**Calculated defect formation energy and density of states near the Fermi level for point defects in crystals that contain magnesium**

The data set contains 17 point defects in crystals that contain magnesium. For each, the defect formation energy and density of states near the Fermi level were calculated with r2SCAN, using VASP 6.6.1.

| crystal | crystal structure | defect | defect formation energy (eV) | DOS within 0.4 eV of the Fermi level (states/eV per atom) |
|---|---|---|---|---|
| MgCuSb | half-Heusler | Cu interstitial, cell of 25 atoms | 1.72 | 0.15 |
| Mg3Sb2P4 | P-43m | Sb vacancy (site 2 of 2), cell of 35 atoms | −0.19 | 0.17 |
| MgZn2 | cubic Laves | Zn-on-Mg antisite, cell of 24 atoms | 0.98 | 0.25 |
| Mg2Au3 | P-3m1 | Mg vacancy, cell of 29 atoms | 1.90 | 0.30 |
| Mg5Hg3 | P6_3/mcm | Mg vacancy (5-fold site), cell of 31 atoms | 1.17 | 0.32 |
| Mg5Au | R32 | Au-on-Mg antisite (next to 3 Au and 9 Mg), cell of 24 atoms | 0.10 | 0.32 |
| Mg2Pd3Si | R-3m | Si vacancy, cell of 23 atoms | 2.41 | 0.32 |
| La2MgZn3Al4 | P-4m2 | Mg-on-Al antisite (site 2 of 3), cell of 30 atoms | 0.43 | 0.33 |
| Mg3Sn | P6_3/mmc | Mg interstitial, cell of 25 atoms | 1.85 | 0.34 |
| LiMg14Sn | Amm2 | Li-on-Mg antisite (site 7 of 7), cell of 32 atoms | −0.20 | 0.35 |
| La2MgIn9 | P-3m1 | La interstitial, cell of 37 atoms | −1.92 | 0.48 |
| CaMg2 | P6_3/mmc | Mg-on-Ca antisite, cell of 36 atoms | 0.25 | 0.59 |
| Mg2Sc | P6_3/mmc | Ar interstitial, cell of 25 atoms | 4.77 | 0.86 |
| LaMgNi4 | F-43m | La vacancy, cell of 23 atoms | 2.57 | 0.94 |
| La4Mg3Zn | Im-3m | Mg vacancy, cell of 31 atoms | 0.97 | 1.01 |
| MgSc | CsCl type | Sc-on-Mg antisite, cell of 32 atoms | 0.66 | 1.10 |
| MgSc7 | P-6m2 | Sc vacancy (site 3 of 3), cell of 23 atoms | 1.97 | 1.63 |

Within the present data, the density of states near the Fermi level gives little indication of the defect formation energy. The defect formation energy ranges from −1.92 eV for the La interstitial in La2MgIn9 to 4.77 eV for the Ar interstitial in Mg2Sc. The energies listed refer to neutral defects, for which atoms are exchanged with the pure elements.